# Crystals that contain oxygen: formation energy, maximum zone-centre phonon frequency without LO shift, minimum optical phonon frequency and mean nearest-neighbour distance

Each row is one of 13 crystals that contain oxygen. The columns give formation energy, maximum zone-centre phonon frequency without LO shift, minimum optical phonon frequency and mean nearest-neighbour distance. Every value was calculated with SevenNet-0, using SevenNet.

```
crystal              formation energy (eV/atom)  max. phonon at Γ, no LO shift (cm⁻¹)  min. optical phonon at Γ (cm⁻¹)  mean nearest-neighbour distance (Å)
Ba4CdO5 (I4/mmm)                          -2.22                                 482.0                           -162.1                                 2.49
Sr2Zr2Se3O3 (Pmmm)                        -2.15                                 804.3                           -372.5                                 2.48
Zn6SnPbO2 (Fm-3m)                         -0.10                                 182.6                           -209.2                                 2.37
Sr2ZrPbO6 (P4/mmm)                        -2.43                                 724.7                            -92.1                                 2.28
Sr2HfTiO6 (P4/m)                          -3.29                                 765.1                           -249.2                                 2.13
ZnCu5O6 (P-3m1)                           -0.58                                 427.4                           -229.5                                 2.13
ZrHf3O8 (P2/m)                            -3.51                                 732.5                             72.2                                 2.10
MgZn2SnO4 (P-42m)                         -1.55                                 440.4                             85.5                                 2.06
ZnCdSnO4 (Pmma)                           -1.45                                 631.7                             43.8                                 2.06
LuSc3Al2Ga2O12 (R3)                       -2.99                                 687.4                            114.2                                 1.96
AlGaCu2O4 (P2/m)                          -1.73                                 683.5                             54.8                                 1.90
LuGaO3 (Cm)                               -2.64                                 766.3                             77.8                                 1.89
Zn4SiGeO8 (I-4)                           -1.82                                 854.9                             93.8                                 1.79
```

Ba4CdO5 has the largest mean nearest-neighbour distance in the table: 2.49 Å. Zn4SiGeO8 has the smallest: 1.79 Å. The trend is negative. A larger mean nearest-neighbour distance usually comes with a lower minimum optical phonon frequency. Compare Ba4CdO5 with Sr2HfTiO6. The mean nearest-neighbour distance of Ba4CdO5 is larger, at 2.49 Å against 2.13 Å. The minimum optical phonon frequency of Ba4CdO5 is higher, at -162.1 cm⁻¹ against -249.2 cm⁻¹. This breaks the trend. Ba4CdO5 and Sr2Zr2Se3O3 match closely in mean nearest-neighbour distance (2.49 Å, 2.48 Å). They part clearly in minimum optical phonon frequency (-162.1 cm⁻¹, -372.5 cm⁻¹).

A negative frequency in this table stands for an imaginary frequency. An imaginary frequency means the structure is not stable in this form.